Outward shift of the neighbours, maximum shift of a host atom and defect formation energy across point defects in crystals that contain nitrogen

Each row is one of 11 point defects in crystals that contain nitrogen. The columns give outward shift of the neighbours, maximum shift of a host atom and defect formation energy. Every value was calculated with PET-OMat-S, using UPET.

```
crystal	crystal structure	defect	mean outward shift of neighbours (Å)	max. shift of a host atom (Å)	defect formation energy (eV)
GaAl3N4	P3m1	Ga-on-Al antisite (site 1 of 3), +3% biaxial strain in the (0001) plane, cell of 32 atoms	0.05	0.1	1.8
Si2Ge3SnN8	R3m	N vacancy (next to 3 Ge and 1 Sn), cell of 27 atoms	-0.05	0.3	0.9
Nb2N	P-31m	N vacancy (site 1 of 2), cell of 26 atoms	0.02	0.0	0.5
InAlN2	R3m	N vacancy (next to 3 Al and 1 In), cell of 27 atoms	0.09	0.3	2.9
Zr2HfN3	P-3m1	Hf vacancy, cell of 35 atoms	0.12	0.1	2.8
ScInN2	Pmc2_1	Sc vacancy, cell of 31 atoms	0.22	0.3	9.9
ZrHfN2	P-6m2	Hf vacancy, cell of 47 atoms	0.10	0.1	3.8
AlIn2N3	P3m1	In vacancy (site 2 of 2), cell of 23 atoms	0.15	0.2	5.6
GaIn2N3	P3m1	In-on-Ga antisite (site 2 of 2), cell of 36 atoms	0.16	0.2	0.6
Nb3MoN4	P-6m2	Mo-on-Nb antisite (site 2 of 2), cell of 32 atoms	-0.04	0.0	1.7
Al2GaN3	R3	Al vacancy (site 1 of 2), cell of 47 atoms	0.19	0.2	9.3
```

The defect formation energy spans from 0.5 eV for the N vacancy in Nb2N to 9.9 eV for the Sc vacancy in ScInN2. The trend is positive. A larger outward shift of the neighbours usually comes with a higher defect formation energy. The In-on-Ga antisite in GaIn2N3 and the N vacancy in InAlN2 form an exception. The In-on-Ga antisite in GaIn2N3 has a larger outward shift of the neighbours (0.16 Å against 0.09 Å). Its defect formation energy is lower all the same (0.6 eV against 2.9 eV). All defects are in the neutral state. Energies are given for exchange of atoms with the pure elements.